Point defects in crystals that contain antimony: distance to the site's neighbours and change in volume per atom

This table holds calculated distance to the site's neighbours and change in volume per atom for 6 point defects in crystals that contain antimony. The method was MACE-MPA-0, and the program was MACE.

| crystal | crystal structure | defect | mean distance to neighbours (Å) | change in volume (%) |
|---|---|---|---|---|
| Al3Ga3SbAs5 | P3m1 | 16.7% Ge | 2.6374 | 0.9 |
| CuSbS2 | Pnma | In-doped, cell of 32 atoms | 2.5796 | -0.1 |
| AlInSbAs | Pmm2 | 12.5% Ge | 2.5828 | 0.3 |
| Al4GaSb2As3 | R3m | Sn-doped, cell of 30 atoms | 2.6533 | 0.4 |
| Ga2InSb3 | P3m1 | 8.33% Si | 2.5237 | -2.6 |
| GaBSb2 | P3m1 | 11.1% Pb | 2.8360 | 1.3 |

A larger change in volume per atom usually goes with a larger distance to the site's neighbours in this table. The trend fails for Al3Ga3SbAs5 with 16.7% Ge against Sn-doped Al4GaSb2As3. Change in volume per atom: 0.9 % and 0.4 %. Distance to the site's neighbours: 2.6374 Å and 2.6533 Å. The distance to the site's neighbours of Al3Ga3SbAs5 with 16.7% Ge is smaller despite the larger change in volume per atom. Top of the range in change in volume per atom: GaBSb2 with 11.1% Pb, 1.3 %. Bottom: Ga2InSb3 with 8.33% Si, -2.6 %.